Values of minimum direct gap and maximum atomic spin moment were computed with MS2 in VASP for 7 crystals that contain oxygen. They are listed below. The calculations used crystal structures relaxed with r2SCAN.

| crystal | structure | minimum direct gap (eV) | max. spin moment of an atom (μB) |
|---|---|---|---|
| MnGeO3 | R-3 | 1.58 | 4.498 |
| ZrMnO3 | R3c | 2.65 | 4.429 |
| TiMnO3 | R-3 | 1.84 | 4.425 |
| La2Mn2Se2O3 | I4/mmm | 1.31 | 4.289 |
| MnSiO3 | R-3 | 3.22 | 4.474 |
| MnSnO3 | R-3 | 0.54 | 4.522 |
| ZrMnO3 | R-3 | 2.68 | 4.503 |

With 4.522 μB, MnSnO3 has the largest maximum atomic spin moment in the table, while La2Mn2Se2O3 has the smallest, 4.289 μB. The values show no clear connection between minimum direct gap and maximum atomic spin moment. The maximum atomic spin moment increases steadily along MnSiO3 4.474 μB, MnGeO3 4.498 μB, MnSnO3 4.522 μB, in which a single element is replaced by the heavier members of its group.